Calculated band gap, lattice parameter a and bulk modulus of crystals of space group P3m1 that contain sulfur

We calculated the band gap, lattice parameter a and bulk modulus of 10 crystals of space group P3m1 that contain sulfur with PBE, using GPAW, and the results are collected in the following table.

\begin{tabular}{lrrr}
\hline
crystal & band gap (eV) & a (Å) & bulk modulus (GPa) \\
\hline
CdHg2Te2S & 0.0 & 4.5313 & 38.81 \\
CdHgTeS & 0.0 & 4.4575 & 40.43 \\
SnPb2SeS2 & 0.2 & 4.2536 & 40.89 \\
Cd4Hg2Se5S & 0.0 & 4.3613 & 45.25 \\
CdHgS2 & 0.2 & 4.2197 & 52.22 \\
Cd2HgS3 & 0.4 & 4.2060 & 53.14 \\
Zn3TeSeS & 0.3 & 4.0862 & 54.78 \\
ZnHgS2 & 0.4 & 4.0258 & 57.72 \\
ZnCd2S3 & 1.2 & 4.0626 & 57.83 \\
Zn3CdS4 & 1.5 & 3.9187 & 64.54 \\
\hline
\end{tabular}

The data indicate an inverse tendency: where the bulk modulus is higher, the lattice parameter a is mostly smaller. An exception is Cd4Hg2Se5S: its bulk modulus (45.25 GPa) is higher than that of SnPb2SeS2 (40.89 GPa), yet its lattice parameter a (4.3613 Å) is larger than that of SnPb2SeS2 (4.2536 Å). Among the crystals considered, Zn3CdS4 has the highest bulk modulus (64.54 GPa) and CdHg2Te2S the lowest (38.81 GPa).

Band gaps calculated with PBE are usually smaller than measured ones.